# Drude plasma energy and density of states near the Fermi level for crystals that contain zirconium

We calculated the Drude plasma energy and density of states near the Fermi level of 17 crystals that contain zirconium. The method was PBEsol, and the program was VASP. The results are in the table. These were calculated crystals. The calculations did not show that all can be made, and some exist only on paper.

| crystal | structure | Drude plasma energy (eV) | DOS within 0.2 eV of the Fermi level (states/eV per atom) |
|---|---|---|---|
| LiZr | CsCl type | 4.356 | 1.0 |
| ZrNb2C3 | P-3m1 | 5.562 | 0.3 |
| ZrHfN2 | R3m | 5.155 | 0.3 |
| ZrV2C3 | I4/mmm | 4.829 | 0.6 |
| ZrRu2Si2 | I4/mmm | 4.956 | 0.4 |
| ZrAs | wurtzite | 2.948 | 1.7 |
| ZrTi2Si2 | I4/mmm | 3.730 | 0.7 |
| ZrCu | P4/nmm | 5.041 | 0.6 |
| ZrAlCu2 | Heusler | 5.343 | 0.3 |
| Zr2NbCN2 | I4mm | 6.592 | 0.3 |
| ZrPb3 | I4/mmm | 4.800 | 0.6 |
| ZrTaC2 | P-4m2 | 4.584 | 0.4 |
| MgZr3 | I4/mmm | 2.489 | 0.8 |
| ZrTa2NbSi2 | Fmm2 | 3.981 | 0.6 |
| ZrHfCN | P4/mmm | 6.262 | 0.2 |
| ZrHfCrN3 | I4mm | 6.082 | 0.4 |
| Zr2CN | P-3m1 | 4.390 | 0.3 |

Density of states near the Fermi level and Drude plasma energy tended to move in opposite directions. A higher density of states near the Fermi level usually came with a lower Drude plasma energy. The tendency failed for ZrCu and Zr2CN. ZrCu had a higher density of states near the Fermi level (0.6 states/eV per atom against 0.3 states/eV per atom). But its Drude plasma energy of 5.041 eV was higher than the 4.390 eV of Zr2CN. The 5 crystals that contain nitrogen had a mean Drude plasma energy of 5.696 eV. The others averaged 4.385 eV.